Listed below are 9 films with (11-20) faces with their ionisation energy and minimum direct gap. All values were calculated with HSEsol in VASP 6.6.1. Before these calculations, the structures were relaxed with PBEsol.

\begin{tabular}{lrrrr}
\hline
crystal & crystal structure & film & ionisation energy (eV) & minimum direct gap (eV) \\
\hline
BaAgBi(11-20) & P6\_3/mmc & 4.9 Å & 3.96 & 1.26 \\
SnPbSe2(11-20) & R-3m & 8.5 Å & 4.91 & 1.26 \\
SnPbTeSe(11-20) & R3m & 4.4 Å & 5.03 & 1.65 \\
SiGeSn2(11-20) & R3m & 6.4 Å, H-capped & 5.07 & 1.95 \\
Hg2TeSe(11-20) & R3m & 4.5 Å & 5.66 & 1.90 \\
Al2InP3(11-20) & P3m1 & 5.9 Å & 6.05 & 1.26 \\
Hg2SeS(11-20) & P3m1 & 6.4 Å & 6.25 & 1.99 \\
Al2PN(11-20) & P3m1 & 3.5 Å & 6.42 & 3.67 \\
Zn2SeS(11-20) & R3m & 5.8 Å & 6.51 & 3.27 \\
\hline
\end{tabular}

The minimum direct gap and the ionisation energy broadly rise together: the crystals with a larger minimum direct gap mostly have a higher ionisation energy. This does not hold for SnPbTeSe(11-20) and Al2InP3(11-20). The minimum direct gap of SnPbTeSe(11-20) is larger (1.65 eV against 1.26 eV), but its ionisation energy is lower, at 5.03 eV against 6.05 eV. The ionisation energy is highest for Zn2SeS(11-20) (6.51 eV) and lowest for BaAgBi(11-20) (3.96 eV). For the 3 crystals that contain tin, the mean ionisation energy is 5.00 eV. For the remaining ones, it is 5.81 eV.